# Table: density and lattice parameter a for crystals of space group P-43m that contain oxygen

This table holds the density and lattice parameter a for 9 crystals of space group P-43m that contain oxygen. None of it is measured: the numbers were computed with PET-OMAD-S, using UPET. Unlike the other columns, the mean atomic mass is simply worked out from the formula.

```
crystal	density (g/cm³)	a (Å)	mean atomic mass (u)
Na3Li5O4	2.20	5.021	13.97
Na7LiO4	2.38	5.447	19.32
K7NaO4	2.45	6.251	30.06
Zn4SO3	5.30	4.748	42.70
Zn4SeO3	5.78	4.814	48.56
Zn4TeO3	6.08	4.924	54.64
Hf3TiO8	9.35	5.019	59.28
Hf3GeO8	9.71	5.012	61.34
Hf3SnO8	9.92	5.078	65.18
```

The largest lattice parameter a belongs to K7NaO4, with 6.251 Å, and the smallest lattice parameter a to Zn4SO3, with 4.748 Å. Plotting the mean atomic mass against the lattice parameter a for this set gives no clear pattern. If we take only the 3 crystals that contain sodium, the lattice parameter a averages 5.573 Å. Over the remaining crystals it averages 4.933 Å. Each step down the group in Zn4SO3 4.748 Å, Zn4SeO3 4.814 Å, Zn4TeO3 4.924 Å brings a higher value of the lattice parameter a. Although Na3Li5O4 and Hf3TiO8 are close in lattice parameter a (5.021 Å and 5.019 Å), they are well apart in mean atomic mass (13.97 u and 59.28 u).